Here are 13 crystals of three elements. The columns show bulk modulus, mean nearest-neighbour distance, maximum zone-centre phonon frequency without LO shift and density. These are calculated values. The method is WC, and the program is SIESTA 5.4.2.

```
crystal	bulk modulus (GPa)	mean nearest-neighbour distance (Å)	max. phonon at Γ, no LO shift (cm⁻¹)	density (g/cm³)
Pb2SeS (P4/mmm)	55.8	3.025	113.23	7.878
SnPb3O (Pm-3m)	62.8	2.723	162.90	9.872
NaHg2Bi (Heusler)	45.8	3.171	164.27	10.713
Na4HgSb2 (R-3m)	19.1	2.962	205.74	3.849
CuPtSn2 (P-3m1)	111.9	2.671	226.03	10.525
CuInS2 (P-4m2)	74.3	2.348	305.19	4.768
MgAlSi (P4/nmm)	65.1	2.644	358.06	2.431
NbWSi (P-62m)	243.6	2.560	482.34	11.014
FeRuS4 (P2/m)	174.0	2.243	488.86	5.532
HfCdN2 (I4_1/amd)	190.4	2.208	519.48	10.516
Mg3SO2 (P-3m1)	115.7	2.261	538.42	3.127
LaCuO2 (P6_3/mmc)	114.7	1.960	700.09	5.468
SrLi4N2 (I4_1/amd)	57.4	2.081	748.24	2.417
```

The mean nearest-neighbour distance and the maximum zone-centre phonon frequency without LO shift tend to move in opposite directions. A larger mean nearest-neighbour distance usually comes with a lower maximum zone-centre phonon frequency without LO shift. Not every pair fits. NaHg2Bi has the larger mean nearest-neighbour distance, 3.171 Å compared with 3.025 Å for Pb2SeS. Its maximum zone-centre phonon frequency without LO shift, 164.27 cm⁻¹, is higher than the 113.23 cm⁻¹ of Pb2SeS. Among these crystals, SrLi4N2 has the highest maximum zone-centre phonon frequency without LO shift. Pb2SeS has the lowest one.